We calculated densities of states near the Fermi level for 20 crystals that contain silicon. The method was r2SCAN, and the program was GPAW. Structure relaxation was done separately, with rev-vdW-DF2. The mean atomic mass comes directly from the formula, not from the calculations.

```
crystal             DOS within 0.2 eV of the Fermi level (states/eV per atom)  mean atomic mass (u)
Si4GeC3 (P3m1)                                                           0.20                  27.6
Nb2Si3Sn2C3 (P3m1)                                                       0.61                  54.4
SiGe4C3 (P3m1)                                                           0.21                  44.3
HfSi3Ge2C2 (P3m1)                                                        0.32                  54.0
SiPb4C3 (P3m1)                                                           0.28                 111.6
Si2Ge2SnC (P3m1)                                                         0.25                  55.4
ZrSiC2 (P-6m2)                                                           0.30                  35.8
Si3Sn2Pb2C3 (P3m1)                                                       0.30                  77.2
SiSnPbC (Pmm2)                                                           0.24                  91.5
WSi2 (I4/mmm)                                                            0.07                  80.0
SiSI2 (C2/m)                                                             0.42                  78.5
Si3GeSnC3 (P3m1)                                                         0.20                  39.0
SiGe2C (P3m1)                                                            0.38                  46.3
SiPbC2 (Pmm2)                                                            0.29                  64.8
Si3Ge2PbC2 (P3m1)                                                        0.17                  57.6
NbSiSnC (Pmm2)                                                           0.58                  62.9
CdSiF6 (P4/mmm)                                                          0.06                  31.8
CdSiSe2 (P-6m2)                                                          0.23                  74.6
Si2SnPbC2 (P3m1)                                                         0.26                  67.7
SiSeI2 (C2/m)                                                            0.40                  90.2
```

- Of all entries, Nb2Si3Sn2C3 has the highest density of states near the Fermi level (0.61 states/eV per atom). CdSiF6 has the lowest (0.06 states/eV per atom).
- In these data, the density of states near the Fermi level does not follow the mean atomic mass in any clear way.
- Nb2Si3Sn2C3 and HfSi3Ge2C2 have nearly the same mean atomic mass, 54.4 u and 54.0 u. Their density of states near the Fermi level differs clearly: 0.61 states/eV per atom against 0.32 states/eV per atom.